The minimum direct gap, elastic constant C12 and Young's modulus of 11 crystals of three elements were calculated with r2SCAN+rVV10 in the unnamed code and are listed below. The column of mean atomic mass is derived from the formula alone.

| crystal | structure | minimum direct gap (eV) | C12 (GPa) | mean atomic mass (u) | Young's modulus (GPa) |
|---|---|---|---|---|---|
| CdPbI4 | R-3m | 2.68 | 14.8 | 138 | 19.68 |
| WTeSe | P6_3mc | 1.40 | 32.1 | 130 | 86.07 |
| Sn3I5Br | P3m1 | 1.87 | 11.4 | 119 | 18.65 |
| WMoSe4 | P-6m2 | 1.36 | 44.2 | 99 | 87.85 |
| Zn2TeSe | P3m1 | 1.00 | 43.5 | 84 | 68.68 |
| In2AsP | P3m1 | 0.49 | 48.2 | 84 | 79.28 |
| Ga2SeS | P-3m1 | 1.79 | 29.8 | 63 | 53.07 |
| PbTiO3 | cubic perovskite | 1.90 | 131.2 | 61 | 269.86 |
| TiAsCl | P3m1 | 1.18 | 25.1 | 53 | 51.86 |
| GaAlP2 | P3m1 | 2.06 | 59.7 | 40 | 132.63 |
| CaTiO3 | cubic perovskite | 2.80 | 106.7 | 27 | 297.04 |

The highest elastic constant C12 belongs to PbTiO3, at 131.2 GPa. The lowest belongs to Sn3I5Br, at 11.4 GPa. Young's modulus and elastic constant C12 mostly rise together: a higher Young's modulus usually means a higher elastic constant C12. An exception: the Young's modulus of WTeSe is higher than that of Zn2TeSe (86.07 GPa against 68.68 GPa), but its elastic constant C12 is lower (32.1 GPa against 43.5 GPa).